### Calculated effective electron mass, effective hole mass and band gap for crystals that contain caesium

For 16 crystals that contain caesium, we compute the effective electron mass, effective hole mass and band gap with PBE, using GPAW, and collect the results in the table below. We first relax all structures with PBEsol and then carry out the calculations on them. The mean atomic mass does not come from the calculations. It follows directly from the chemical formula.

| crystal | structure | electron mass (mₑ) | hole mass (mₑ) | band gap (eV) | mean atomic mass (u) |
|---|---|---|---|---|---|
| Cs2Pb2I3Cl3 | P-4m2 | 0.36 | 0.163 | 1.5 | 116.73 |
| CsNaPb2I6 | P4/mmm | 0.17 | 0.122 | 1.2 | 133.17 |
| Cs2Ge2Br3Cl3 | P4mm | 0.13 | 0.066 | 0.5 | 75.71 |
| CsPbF3 | cubic perovskite | 0.42 | 0.332 | 2.7 | 79.42 |
| Cs2CdSnBr5Cl | Amm2 | 0.29 | 0.223 | 0.5 | 93.19 |
| Cs4Li2GaInCl12 | I4/mmm | 0.65 | 1.672 | 0.9 | 57.77 |
| CsSnF3 | cubic perovskite | 0.34 | 0.212 | 1.4 | 61.72 |
| CsLiTaNbO6 | R3m | 1.03 | 1.681 | 2.8 | 50.97 |
| CsSnIBrCl | Pmmm | 0.71 | 0.359 | 1.4 | 98.77 |
| CsNaPb2Br6 | P4/mmm | 0.21 | 0.147 | 1.5 | 104.97 |
| Cs2CdPbCl6 | P4/mmm | 0.38 | 0.245 | 1.1 | 79.81 |
| Cs2Pb2I3Br3 | Cmmm | 0.16 | 0.151 | 1.3 | 130.06 |
| CsNaPb2Cl6 | P4/mmm | 0.28 | 0.188 | 1.9 | 78.30 |
| Cs2Ge2I3Cl3 | P-4m2 | 0.12 | 0.046 | 0.4 | 89.81 |
| Cs2Sn2Br3Cl3 | P4mm | 0.42 | 0.148 | 0.8 | 84.93 |
| CsSnI2Cl | Pmmm | 0.80 | 0.339 | 1.6 | 108.17 |

Crystals with a larger effective electron mass tend to have a larger effective hole mass as well. Compared with Cs2CdSnBr5Cl, Cs2Sn2Br3Cl3 goes against the trend. It has a larger effective electron mass, 0.42 mₑ instead of 0.29 mₑ, and still its effective hole mass of 0.148 mₑ is smaller than the 0.223 mₑ of Cs2CdSnBr5Cl. The largest effective electron mass we find is that of CsLiTaNbO6, 1.03 mₑ, and the smallest effective electron mass is that of Cs2Ge2I3Cl3, 0.12 mₑ. Here only one element changes, each time to the one below it in the same group, and the effective electron mass drops every time (CsNaPb2Cl6 0.28 mₑ, CsNaPb2Br6 0.21 mₑ, CsNaPb2I6 0.17 mₑ).